# Calculated lattice parameter a and density for crystals with the rock-salt structure

Calculated values of lattice parameter a and density follow for 10 crystals with the rock-salt structure. Method: SevenNet-l3i5. Program: SevenNet 0.13.0. Unlike the other columns, mean atomic mass is not a calculated value. It is set by the formula.

| crystal | a (Å) | mean atomic mass (u) | density (g/cm³) |
|---|---|---|---|
| CaS | 5.7170 | 36 | 2.564 |
| CoO | 4.2894 | 37 | 6.307 |
| CuS | 4.8995 | 48 | 5.399 |
| GaP | 5.1028 | 50 | 5.034 |
| GdS | 5.6049 | 95 | 7.141 |
| LaAs | 6.1881 | 107 | 5.994 |
| PtSi | 5.0826 | 112 | 11.290 |
| PbO | 5.2576 | 112 | 10.201 |
| TlBr | 6.7577 | 142 | 6.119 |
| TbTe | 4.3699 | 143 | 8.063 |

The density of PtSi is the highest in the set (11.290 g/cm³). The density of CaS is the lowest (2.564 g/cm³). Crystals with a higher density mostly have a higher mean atomic mass as well. The trend fails for CoO and GaP. Of the two, CoO has the higher density, at 6.307 g/cm³ against 5.034 g/cm³. Yet its mean atomic mass of 37 u is lower than the 50 u of GaP. GaP is less dense than CoO although its atoms are heavier. The reason is volume: 16.608 Å³ per atom for GaP, against 9.865 Å³ for CoO. Density is mean atomic mass over volume per atom.